We report here the minimum direct gaps of 10 crystals that contain oxygen, as calculated at the WC level in SIESTA 5.4.2. The column for mean atomic mass requires no calculation, since it is fixed by the formula of each crystal.

| crystal | mean atomic mass (u) | minimum direct gap (eV) |
|---|---|---|
| Nb2Cd2O7 (Fd-3m) | 47.5 | 2.3 |
| K2HBrO (P2_1/m) | 35.0 | 3.7 |
| Mg2ZnCdO4 (R3m) | 36.3 | 1.5 |
| ZnWO4 (P2/c) | 52.2 | 2.8 |
| NaZr2BiO6 (P4/mmm) | 51.0 | 2.4 |
| NaSc2AuO4 (C2/m) | 46.7 | 2.8 |
| LaScAl2O6 (P3m1) | 33.4 | 3.0 |
| CuScO2 (P6_3/mmc) | 35.1 | 2.4 |
| LiCoO2 (R-3m) | 24.5 | 0.9 |
| Li2NbSbO6 (R-3) | 32.5 | 2.8 |

Within this set, the minimum direct gap does not vary with the mean atomic mass in any systematic way. At 3.7 eV, the minimum direct gap of K2HBrO is the largest in the set. The smallest value, 0.9 eV, belongs to LiCoO2.